Each row is one of 16 crystals of three elements. The columns hold the volume per atom, band gap and effective electron mass. We calculated them in the unnamed code with r2SCAN+rVV10.

```
crystal                    volume per atom (Å³)  band gap (eV)  electron mass (mₑ)
ZnHgI4 (P-4m2)                             37.9          1.980               0.263
In4Se3S (R3m)                              28.7          0.834               0.124
MgGa2Se4 (R-3m)                            24.0          0.785               0.138
Al2GaAs3 (Cmc2_1)                          22.7          1.635               0.300
MgZn4S5 (I-4m2)                            19.9          2.885               0.208
LiAlS2 (I-42d)                             19.6          3.930               0.421
La3ScO6 (Cm)                               15.6          3.954               3.144
ScInN2 (P3m1)                              14.0          1.119               0.172
Y2Zr2O7 (Fd-3m)                            13.0          3.340               0.745
CaHfN2 (I4_1/amd)                          12.8          0.457               0.174
ScIn3O6 (R3)                               12.4          2.788               0.288
TiGeO3 (cubic perovskite)                  11.4          2.407               0.289
YGa2N3 (P-3m1)                             11.0          1.567               0.341
InB2N3 (Fmm2)                              10.8          2.491               0.415
AlBN2 (Pmm2)                               10.8          3.194               0.474
MgCo2O4 (Pmmn)                              9.4          1.450               1.128
```

The largest effective electron mass belongs to La3ScO6 (3.144 mₑ). The smallest effective electron mass belongs to In4Se3S (0.124 mₑ). In most cases a larger band gap goes with a larger effective electron mass. Compare MgZn4S5 with MgCo2O4. The band gap is 2.885 eV for MgZn4S5 and 1.450 eV for MgCo2O4. By the tendency, you would expect the opposite of what we find: the effective electron mass of MgZn4S5 is smaller, 0.208 mₑ against 1.128 mₑ. The 5 crystals that contain oxygen have a mean effective electron mass of 1.119 mₑ. For the others the mean is 0.275 mₑ. Here is a pair with almost the same band gap: LiAlS2 at 3.930 eV, La3ScO6 at 3.954 eV. The effective electron mass tells them apart. It is 0.421 mₑ for LiAlS2 and 3.144 mₑ for La3ScO6.